### Crystals with the fluorite structure that contain silicon: maximum zone-centre phonon frequency without LO shift, formation energy, minimum optical phonon frequency and mean nearest-neighbour distance

The table gives calculated values for 7 crystals with the fluorite structure that contain silicon. It shows the maximum zone-centre phonon frequency without LO shift, formation energy, minimum optical phonon frequency and mean nearest-neighbour distance. We used PBEsol in the unnamed code for all of them.

<table>
<tr><th>crystal</th><th>max. phonon at Γ, no LO shift (cm⁻¹)</th><th>formation energy (eV/atom)</th><th>min. optical phonon at Γ (cm⁻¹)</th><th>mean nearest-neighbour distance (Å)</th></tr>
<tr><td>CoSi2</td><td>342.6</td><td>-0.582</td><td>340</td><td>2.300</td></tr>
<tr><td>NiSi2</td><td>330.9</td><td>-0.452</td><td>310</td><td>2.334</td></tr>
<tr><td>RuSi2</td><td>264.7</td><td>-0.300</td><td>263</td><td>2.437</td></tr>
<tr><td>PtSi2</td><td>303.4</td><td>-0.504</td><td>255</td><td>2.493</td></tr>
<tr><td>CrSi2</td><td>325.9</td><td>0.147</td><td>252</td><td>2.423</td></tr>
<tr><td>PdSi2</td><td>270.7</td><td>-0.286</td><td>249</td><td>2.491</td></tr>
<tr><td>TiSi2</td><td>308.6</td><td>0.091</td><td>186</td><td>2.544</td></tr>
</table>

The mean nearest-neighbour distance is largest for TiSi2, at 2.544 Å. It is smallest for CoSi2, at 2.300 Å. Crystals with a larger mean nearest-neighbour distance mostly have a lower minimum optical phonon frequency. This is a trend, not a strict rule. The trend does not hold for RuSi2 and CrSi2. RuSi2 has a mean nearest-neighbour distance of 2.437 Å and CrSi2 one of 2.423 Å. Still, the minimum optical phonon frequency of RuSi2 is higher: 263 cm⁻¹ against 252 cm⁻¹. We can follow one element down its group: NiSi2 2.334 Å, PdSi2 2.491 Å, PtSi2 2.493 Å. The mean nearest-neighbour distance grows from each crystal to the next.